# The minimum direct gap and effective hole mass of crystals that contain scandium from calculation

We calculated the minimum direct gap and effective hole mass of 13 crystals that contain scandium with LDA, using SIESTA 5.4.2, and collected the results in the table below. The geometries were taken from an earlier relaxation with PBE.

| crystal | structure | minimum direct gap (eV) | hole mass (mₑ) |
|---|---|---|---|
| Sc2GeTe2S2 | I-4m2 | 0.5 | 0.266 |
| ScAlInN3 | I4mm | 0.9 | 0.693 |
| ScInN2 | C2/m | 1.2 | 0.523 |
| Sc3Ga2N5 | C2/m | 1.3 | 0.429 |
| KScSn2O6 | Amm2 | 1.3 | 1.633 |
| Sc3Al2N5 | C2/m | 1.3 | 0.418 |
| Sc3InN4 | C2/m | 1.4 | 0.554 |
| Sc2HgS4 | P-42m | 1.6 | 1.460 |
| ScInCdO4 | Imma | 1.8 | 2.181 |
| ScNbO4 | P-4m2 | 2.0 | 1.391 |
| KScTi2O6 | Amm2 | 3.0 | 1.661 |
| KScHf2O6 | Amm2 | 3.5 | 1.775 |
| ScAlO3 | R3c | 4.7 | 1.112 |

In general, a larger minimum direct gap went together with a larger effective hole mass, although not in every case. Against this tendency, the minimum direct gap of ScAlO3 (4.7 eV) exceeded that of ScInCdO4 (1.8 eV), while the effective hole mass of ScAlO3, at 1.112 mₑ, was smaller than that of ScInCdO4, at 2.181 mₑ. For the 6 crystals that contain oxygen, the mean minimum direct gap came to 2.7 eV. For the remaining crystals it came to 1.2 eV.